# Crystals that contain titanium and their computed density, formation energy and mean nearest-neighbour distance

Using UPET with PET-OMat-S, the density, formation energy and mean nearest-neighbour distance were calculated for 10 crystals that contain titanium, and the table below presents them side by side. The mean atomic mass given in the table is not a result of the calculations but follows directly from the chemical formula.

| crystal | structure | mean atomic mass (u) | density (g/cm³) | formation energy (eV/atom) | mean nearest-neighbour distance (Å) |
|---|---|---|---|---|---|
| Ti4Si3Ge | Pmmm | 43.5 | 4.8 | -0.512 | 2.6213 |
| TiNiSn | half-Heusler | 75.1 | 7.1 | -0.536 | 2.5744 |
| TiWN2 | Pmm2 | 64.9 | 10.8 | -1.063 | 2.1559 |
| Hf2TiN3 | P2/m | 74.5 | 11.2 | -1.787 | 2.2073 |
| TiAl2W | P4/mmm | 71.4 | 7.5 | -0.147 | 2.7439 |
| TiV3Mn8 | P-4m2 | 53.3 | 7.4 | -0.174 | 2.4515 |
| NaTiAs | P4/nmm | 48.6 | 3.8 | -0.597 | 2.7686 |
| TiNi4As2 | P4_2/mnm | 61.8 | 7.9 | -0.412 | 2.3865 |
| Ti2Fe4SnC | R-3m | 56.2 | 7.7 | 0.151 | 2.1599 |
| TiWSiC | Pmm2 | 68.0 | 8.5 | -0.176 | 2.2873 |

NaTiAs stands out with a mean nearest-neighbour distance of 2.7686 Å, the largest in the table, while the mean nearest-neighbour distance of TiWN2, at 2.1559 Å, is the smallest. A general trend links the two properties, in that a higher density usually comes with a smaller mean nearest-neighbour distance. Compare TiAl2W with TiNiSn: TiAl2W has the higher density, 7.5 g/cm³ against 7.1 g/cm³, while its mean nearest-neighbour distance of 2.7439 Å is larger than the 2.5744 Å of TiNiSn. Another case runs against the tendency too. The density of TiWSiC is higher than that of Ti2Fe4SnC, 8.5 g/cm³ as against 7.7 g/cm³, but TiWSiC shows a larger mean nearest-neighbour distance, 2.2873 Å as opposed to 2.1599 Å.